**Crystals that contain cadmium: effective electron mass, effective hole mass and mean nearest-neighbour distance**

The table lists the effective electron mass, effective hole mass and mean nearest-neighbour distance of 11 crystals that contain cadmium, calculated with PBEsol+D3 in SIESTA 5.4.2.

| crystal | structure | electron mass (mₑ) | hole mass (mₑ) | mean nearest-neighbour distance (Å) |
|---|---|---|---|---|
| Mg4CdSe4S | Imm2 | 0.188 | 0.5 | 2.53 |
| K3CdH5 | I4/mcm | 0.528 | 1.8 | 2.21 |
| Mg3Cd4Te6Se | Cm | 0.124 | 0.3 | 2.71 |
| CdS | zinc blende | 0.125 | 0.3 | 2.51 |
| MgZn2CdO4 | Ima2 | 0.190 | 0.6 | 1.97 |
| Cd3SeS2 | I-4m2 | 0.104 | 0.3 | 2.51 |
| K6ZnCdH10 | I-42m | 0.541 | 1.6 | 2.14 |
| Li2CdSnS4 | I-42m | 0.236 | 0.5 | 2.39 |
| CaCdC2O6 | R-3 | 0.869 | 1.9 | 1.50 |
| ZnCdSe2 | P3m1 | 0.078 | 0.2 | 2.50 |
| ZnCd4HgTe6 | Pm | 0.050 | 0.1 | 2.74 |

The mean nearest-neighbour distance of ZnCd4HgTe6, 2.74 Å, is the maximum of the set. The minimum, 1.50 Å, belongs to CaCdC2O6. In most cases the mean nearest-neighbour distance is smaller where the effective hole mass is larger. Mg4CdSe4S deviates from this trend: its effective hole mass (0.5 mₑ) exceeds that of ZnCdSe2 (0.2 mₑ), yet its mean nearest-neighbour distance (2.53 Å) is larger than that of ZnCdSe2 (2.50 Å). A further deviation occurs for K3CdH5 and MgZn2CdO4. With effective hole mass values of 1.8 mₑ and 0.6 mₑ, K3CdH5 has the larger effective hole mass, yet its mean nearest-neighbour distance (2.21 Å) is larger than that of MgZn2CdO4 (1.97 Å).